The density, band gap, density of states near the Fermi level and mean nearest-neighbour distance of 6 crystals of space group R3m that contain nitrogen are given below. Each value is a calculated result. The calculations used r2SCAN+rVV10 in the unnamed plane-wave code.

```
crystal   density (g/cm³)  band gap (eV)  DOS within 0.2 eV of the Fermi level (states/eV per atom)  mean nearest-neighbour distance (Å)
TiVCN               5.630           0.00                                                        0.4                               2.0794
Ag2HN               7.379           0.00                                                        0.2                               1.6531
TiTaCN             10.231           0.00                                                        0.3                               2.1576
Cu2HN               6.249           0.00                                                        0.1                               1.5145
Nb4WCN4             9.678           0.00                                                        0.4                               2.1697
Nb4CrCN4            7.788           0.00                                                        0.4                               2.1531
```

Crystals with a larger mean nearest-neighbour distance mostly have a higher density as well. This is a tendency, not a strict rule. TiVCN and Ag2HN go against this tendency. TiVCN has the larger mean nearest-neighbour distance, 2.0794 Å against 1.6531 Å. Yet its density is lower, 5.630 g/cm³ against 7.379 g/cm³. Of all crystals here, TiTaCN has the highest density. Its value is 10.231 g/cm³. The lowest density is that of TiVCN, at 5.630 g/cm³.